### Calculated defect formation energy and maximum shift of a host atom of point defects in crystals that contain germanium

Calculations with PBEsol in Quantum ESPRESSO were made for 13 point defects in crystals that contain germanium, and the defect formation energy and maximum shift of a host atom obtained from them are listed below.

| crystal | crystal structure | defect | defect formation energy (eV) | max. shift of a host atom (Å) |
|---|---|---|---|---|
| Si5Ge9 | R3m | Ge-on-Si antisite (site 2 of 5), cell of 42 atoms | 0.03 | 0.04 |
| GeSiC2 | P6_3mc | C vacancy (next to 3 Ge and 1 Si), cell of 31 atoms | 2.33 | 0.04 |
| Si7Ge | P-43m | Cu interstitial, cell of 33 atoms | 1.38 | 0.06 |
| Si3Ge | R-3m | Si-on-Ge antisite, cell of 32 atoms | 2.48 | 0.10 |
| ZnGeN2 | P3m1 | Zn-on-Ge antisite, cell of 36 atoms | 0.41 | 0.12 |
| Ru4SiGe3 | R3 | Ru vacancy (next to 6 Ge, 6 Ru and 1 Si), cell of 31 atoms | 0.83 | 0.20 |
| CsGeIBr2 | Amm2 | I vacancy, cell of 29 atoms | 2.36 | 0.25 |
| RuGe | CsCl type | O interstitial, cell of 33 atoms | 1.70 | 0.36 |
| Si3Ge3N8 | P-6 | Si-on-N antisite (next to 3 Si), cell of 28 atoms | 7.32 | 0.41 |
| Ge3N4 | P6_3/m | O interstitial, cell of 29 atoms | 0.96 | 0.43 |
| SiGe2Pb | P-4m2 | O interstitial, cell of 33 atoms | -2.59 | 0.63 |
| Si3Ge3C2 | P3m1 | C vacancy (next to 1 Ge and 3 Si), cell of 31 atoms | -2.32 | 1.46 |
| TiSiGeC | P3m1 | Ge interstitial, cell of 37 atoms | 1.08 | 3.21 |

Among the crystals of the table, the Si-on-N antisite in Si3Ge3N8 had the highest defect formation energy, at 7.32 eV, and the O interstitial in SiGe2Pb the lowest, at -2.59 eV. The defect formation energy and the maximum shift of a host atom did not show any clear connection here.

The defect energies referred to neutral defects and to atoms exchanged with the pure elements.